The following values of minimum optical phonon frequency and Young's modulus were computed for 15 crystals that contain selenium. All calculations were performed with PET-MAD-S 1.6 in UPET.

```
crystal              structure  min. optical phonon at Γ (cm⁻¹)  Young's modulus (GPa)
CoPtSeO                    R3m                            105.3                    171
NaNbSeS                  P-6m2                             47.5                    113
Mg5TeSe2S2                I4mm                             54.4                     92
BeCdSeS                   Pmm2                             86.3                     80
Zn6TeSe3S2                  Pm                             49.6                     78
Sn7Se5S2                  C2/m                            −60.1                     67
In2Cu2SeS3                  C2                             60.6                     63
Zn3Hg2Se2S3                R3m                             21.3                     61
Pb4Te2SeS                 C2/m                             32.8                     57
MgZn3Te2Se2               P3m1                             35.2                     57
MgPb3Te2Se2                R3m                             34.3                     53
Zn2Cd2Te3Se                R3m                             25.7                     48
Mg5Cd5Se8S2                 Cm                             28.1                     46
Na2HgSiTeSe3                Cm                             35.1                     28
NaMoSe3       cubic perovskite                           −140.2                     14
```

As a rule, though not without exceptions, the Young's modulus is higher for those crystals whose minimum optical phonon frequency is higher. The trend does not hold for Na2HgSiTeSe3 and Sn7Se5S2: although Na2HgSiTeSe3 has the higher minimum optical phonon frequency of the two (35.1 cm⁻¹ against −60.1 cm⁻¹), its Young's modulus of 28 GPa is lower than the 67 GPa of Sn7Se5S2. Likewise, the tendency is not followed by In2Cu2SeS3 and NaNbSeS. For In2Cu2SeS3, a minimum optical phonon frequency of 60.6 cm⁻¹ is found, against 47.5 cm⁻¹ for NaNbSeS, while the Young's modulus of In2Cu2SeS3 (63 GPa) is lower than that of NaNbSeS (113 GPa). The Young's modulus ranges from 14 GPa for NaMoSe3 to 171 GPa for CoPtSeO.

In the table, imaginary phonon frequencies are written as negative numbers. A negative entry therefore indicates that the structure is not stable in this form.